Crystals of space group I-4 and their mean nearest-neighbour distance, band gap and density

This page gathers mean nearest-neighbour distance, band gap and density for 18 crystals of space group I-4. None of these numbers are measured. They come from HSE06 calculations run in VASP. The mean atomic mass in the table is not a calculated result. It follows directly from the formula.

| crystal | mean atomic mass (u) | mean nearest-neighbour distance (Å) | band gap (eV) | density (g/cm³) |
|---|---|---|---|---|
| TiSiO4 | 23.32 | 1.65 | 5.93 | 1.9 |
| HfSi5N8 | 30.78 | 1.75 | 4.77 | 4.9 |
| Al4SeC2S | 30.37 | 2.08 | 2.30 | 3.2 |
| Be2SiGeP4 | 30.33 | 2.19 | 1.58 | 3.0 |
| AlAg2BSe4 | 71.18 | 2.26 | 2.38 | 5.4 |
| CdCu2GeS4 | 55.05 | 2.30 | 1.82 | 4.5 |
| Zn2GeSnP4 | 55.75 | 2.37 | 1.95 | 4.3 |
| ZnCuAgSnS4 | 60.47 | 2.37 | 1.26 | 4.6 |
| CdCuAgSiSe4 | 78.47 | 2.40 | 1.43 | 5.4 |
| CdCu2GeSe4 | 78.50 | 2.44 | 1.02 | 5.6 |
| Cu2ZnSnSe4 | 78.38 | 2.46 | 0.90 | 5.6 |
| Be2SiSnSb4 | 81.48 | 2.51 | 0.54 | 5.2 |
| MgAg2SiTe4 | 97.32 | 2.63 | 1.80 | 5.2 |
| InCdAgSiSe4 | 84.88 | 2.63 | 1.04 | 4.9 |
| Al2CuAgTe4 | 91.97 | 2.65 | 2.12 | 5.2 |
| CdCuAgI4 | 113.06 | 2.70 | 2.74 | 5.1 |
| AlCdAgHgTe4 | 119.78 | 2.71 | 1.36 | 6.0 |
| MgAg2SnTe4 | 108.64 | 2.79 | 1.14 | 5.4 |

Crystals with a higher mean atomic mass tend to have a larger mean nearest-neighbour distance as well, though not in every case. The tendency does not hold for HfSi5N8 and Be2SiGeP4. The mean atomic mass of HfSi5N8 is 30.78 u and that of Be2SiGeP4 is 30.33 u, but the mean nearest-neighbour distance of HfSi5N8 (1.75 Å) is smaller than that of Be2SiGeP4 (2.19 Å). The mean nearest-neighbour distance ranges from 1.65 Å for TiSiO4 up to 2.79 Å for MgAg2SnTe4.